Computed change in volume per atom and distance to the site's neighbours: point defects in crystals that contain nitrogen

For 12 point defects in crystals that contain nitrogen, change in volume per atom and distance to the site's neighbours were calculated with PET-OMAD-S, using UPET 0.3.1.

```
crystal     crystal structure                                             defect  change in volume (%)  mean distance to neighbours (Å)
ScAlN2                   C2/m                         Si-doped, cell of 24 atoms                  0.21                            2.051
GaAl3N4                    Cm  8.33% Pb, +2.4% biaxial strain in the (001) plane                  2.03                            2.151
TiWN2                   P-6m2                                              25% C                  1.47                            2.156
HfTa2NbN4               P-6m2                          W-doped, cell of 32 atoms                 −0.82                            2.189
TaWN2                   P-6m2                          C-doped, cell of 36 atoms                  0.12                            2.191
Zr2TiN3                  P2/m                                           12.5% Nb                 −1.07                            2.208
Sc3AlIn2N6               C2/m                                            8.33% C                  1.02                            2.215
NbMo3N4                 P-6m2                         Zr-doped, cell of 32 atoms                  0.80                            2.237
GaIn3N4                    Pm                         Cd-doped, cell of 32 atoms                  2.04                            2.253
Ta2W2CN3                 P3m1                          O-doped, cell of 32 atoms                  0.48                            2.256
YSc4N5                 I4/mmm                                              10% O                 −0.65                            2.333
HfN                 rock salt                          P-doped, cell of 32 atoms                  3.42                            2.412
```

The distance to the site's neighbours does not follow the change in volume per atom in any clear way here. Distance to the site's neighbours ranges from 2.051 Å for Si-doped ScAlN2 to 2.412 Å for P-doped HfN.